**Calculated maximum atomic spin moment and maximum gap near the Fermi level of point defects in crystals that contain germanium**

This page collects calculated maximum atomic spin moment and maximum gap near the Fermi level for 8 point defects in crystals that contain germanium. The calculations were carried out in GPAW at the HSE06@PBE level. All structures had been relaxed beforehand, with PBE.

| crystal | crystal structure | defect | max. spin moment of an atom (μB) | max. gap near the Fermi level (eV) |
|---|---|---|---|---|
| Si3GeO8 | C2 | Si vacancy (site 2 of 2), cell of 23 atoms | 0.58 | 2.895 |
| SiGeO4 | Cc | Ge vacancy (site 1 of 2), cell of 23 atoms | 0.57 | 2.501 |
| Si2GeO6 | C2 | Ge vacancy, cell of 35 atoms | 0.51 | 3.087 |
| Si3Ge3N8 | Pm | Si vacancy (site 2 of 3), cell of 41 atoms | 0.33 | 2.272 |
| Ga4GeS8 | C2/m | As-doped, cell of 39 atoms | 0.25 | 0.927 |
| MgZnGeO4 | C2/m | 6.25% N | 0.20 | 1.975 |
| GeO2 | P4_12_12 | Bi-doped, cell of 24 atoms | 0.18 | 2.176 |
| GeAsSe | – | Ge-on-As antisite, sheet, cell of 24 atoms | 0.14 | 1.113 |

The maximum gap near the Fermi level of the Ge vacancy in Si2GeO6, 3.087 eV, is the largest value in the table. At the other end, 0.927 eV is obtained for As-doped Ga4GeS8. Crystals with a larger maximum gap near the Fermi level tend to have a larger maximum atomic spin moment as well. This does not hold for every pair. Bi-doped GeO2 has a larger maximum gap near the Fermi level than As-doped Ga4GeS8 (2.176 eV against 0.927 eV), but a smaller maximum atomic spin moment (0.18 μB against 0.25 μB).